### Fermi velocity and mean nearest-neighbour distance in crystals that contain nitrogen

Here we collect the Fermi velocity and mean nearest-neighbour distance of 9 crystals that contain nitrogen. The values come from calculations with rev-vdW-DF2, run in Quantum ESPRESSO.

<table>
<tr><th>crystal</th><th>mean Fermi velocity (×10⁵ m/s)</th><th>mean nearest-neighbour distance (Å)</th></tr>
<tr><td>InBN2 (P3m1)</td><td>2.9</td><td>1.87</td></tr>
<tr><td>RuPbN2 (R3m)</td><td>2.4</td><td>2.01</td></tr>
<tr><td>VN (rock salt)</td><td>4.3</td><td>2.05</td></tr>
<tr><td>TiN (rock salt)</td><td>7.1</td><td>2.12</td></tr>
<tr><td>InBAsN (P3m1)</td><td>9.5</td><td>2.12</td></tr>
<tr><td>WN (WC type)</td><td>7.0</td><td>2.20</td></tr>
<tr><td>TaN (rock salt)</td><td>10.1</td><td>2.20</td></tr>
<tr><td>NbN (rock salt)</td><td>8.6</td><td>2.21</td></tr>
<tr><td>Al2PN (P-3m1)</td><td>9.7</td><td>2.22</td></tr>
</table>

The mean nearest-neighbour distance is largest for Al2PN, at 2.22 Å. It is smallest for InBN2, at 1.87 Å. There is a trend between the mean nearest-neighbour distance and the Fermi velocity. Crystals with a larger mean nearest-neighbour distance mostly show a higher Fermi velocity. An exception is WN. Its mean nearest-neighbour distance of 2.20 Å is larger than the 2.12 Å of InBAsN. Its Fermi velocity of 7.0 ×10⁵ m/s is lower than the 9.5 ×10⁵ m/s of InBAsN. Along VN 2.05 Å, NbN 2.21 Å, TaN 2.20 Å, only one element is replaced, each time by the next one down its group. The mean nearest-neighbour distance changes direction along the way.